The following table gives calculated Young's modulus and mean nearest-neighbour distance for 14 crystals that contain arsenic. The calculations used PET-OMat-S and were carried out with UPET. Users should be aware that some crystals in this set exist only on paper, and that calculations of this kind do not show whether every crystal can be made.

| crystal | structure | Young's modulus (GPa) | mean nearest-neighbour distance (Å) |
|---|---|---|---|
| SrMnBiAs | I4/mmm | 44 | 2.9287 |
| In4Sb2AsP | P1 | 57 | 2.6837 |
| Al3In2SbAs4 | R3m | 75 | 2.5344 |
| Ga4SbAs3 | P-43m | 87 | 2.5311 |
| AlGa2In2As5 | R3m | 78 | 2.5229 |
| Ga3In2As4P | R3m | 79 | 2.5147 |
| Al3Ga4InAs8 | Pm | 91 | 2.4926 |
| AlGa3SbAs2P | Pm | 94 | 2.4693 |
| Al6As5P | P3m1 | 103 | 2.4550 |
| Al4As3P | P6_3mc | 105 | 2.4235 |
| AlGa2InAsP3 | Pm | 98 | 2.4174 |
| Co2Cu2AsP | P4mm | 72 | 2.2770 |
| Al4SbAs2N | Pm | 95 | 2.2269 |
| Li8V2SbAsO12 | C2 | 124 | 1.9988 |

The mean nearest-neighbour distance and the Young's modulus broadly move in opposite directions: where the mean nearest-neighbour distance is larger, the Young's modulus is usually lower. One case that departs from this is Al3Ga4InAs8, whose mean nearest-neighbour distance of 2.4926 Å exceeds the 2.2770 Å of Co2Cu2AsP, while its Young's modulus of 91 GPa is higher than the 72 GPa of Co2Cu2AsP.

Al4As3P and Al4SbAs2N also do not follow the tendency. The mean nearest-neighbour distance of Al4As3P is 2.4235 Å and that of Al4SbAs2N is 2.2269 Å, so Al4As3P has the larger mean nearest-neighbour distance. Its Young's modulus, however, is 105 GPa, which is higher than the 95 GPa of Al4SbAs2N. Within the table, the mean nearest-neighbour distance is largest for SrMnBiAs, at 2.9287 Å, and smallest for Li8V2SbAsO12, at 1.9988 Å.